## Calculated volume per atom and minimum direct gap, crystals of three elements

For 12 crystals of three elements I ran r2SCAN calculations in VASP. The table gives the resulting volume per atom and minimum direct gap. The mean atomic mass is not computed. I derived it from the formula.

```json
[
  {"crystal": "CsK2Bi (Heusler)", "volume per atom (Å³)": 42.47, "mean atomic mass (u)": 105.02, "minimum direct gap (eV)": 1.0},
  {"crystal": "Rb3AuGe4 (Pmmn)", "volume per atom (Å³)": 33.20, "mean atomic mass (u)": 92.99, "minimum direct gap (eV)": 1.2},
  {"crystal": "Pb2TeS (Pmm2)", "volume per atom (Å³)": 31.92, "mean atomic mass (u)": 143.51, "minimum direct gap (eV)": 0.8},
  {"crystal": "Mg4Te3S (P-4m2)", "volume per atom (Å³)": 30.50, "mean atomic mass (u)": 64.01, "minimum direct gap (eV)": 2.7},
  {"crystal": "MgZn2Te3 (Cm)", "volume per atom (Å³)": 30.26, "mean atomic mass (u)": 89.64, "minimum direct gap (eV)": 1.8},
  {"crystal": "Al4GaAs5 (Cm)", "volume per atom (Å³)": 22.84, "mean atomic mass (u)": 55.23, "minimum direct gap (eV)": 2.2},
  {"crystal": "Si3SnO8 (P3)", "volume per atom (Å³)": 17.48, "mean atomic mass (u)": 27.58, "minimum direct gap (eV)": 4.2},
  {"crystal": "Sc3GaO6 (R3)", "volume per atom (Å³)": 11.25, "mean atomic mass (u)": 30.06, "minimum direct gap (eV)": 5.0},
  {"crystal": "Zr3HfO8 (P-43m)", "volume per atom (Å³)": 11.11, "mean atomic mass (u)": 48.35, "minimum direct gap (eV)": 4.7},
  {"crystal": "Zr3TiO8 (Amm2)", "volume per atom (Å³)": 10.99, "mean atomic mass (u)": 37.46, "minimum direct gap (eV)": 3.3},
  {"crystal": "ZrSiO4 (P-4m2)", "volume per atom (Å³)": 10.30, "mean atomic mass (u)": 30.55, "minimum direct gap (eV)": 3.2},
  {"crystal": "ScBO3 (R-3c)", "volume per atom (Å³)": 10.08, "mean atomic mass (u)": 20.75, "minimum direct gap (eV)": 4.8}
]
```

- The volume per atom is largest for CsK2Bi, with 42.47 Å³, and smallest for ScBO3, with 10.08 Å³.
- The mean atomic mass and the volume per atom tend to rise together in this table.
- Compare Zr3TiO8 and Si3SnO8. The mean atomic mass of Zr3TiO8 is higher (37.46 u against 27.58 u), but its volume per atom, 10.99 Å³, is smaller than that of Si3SnO8, 17.48 Å³.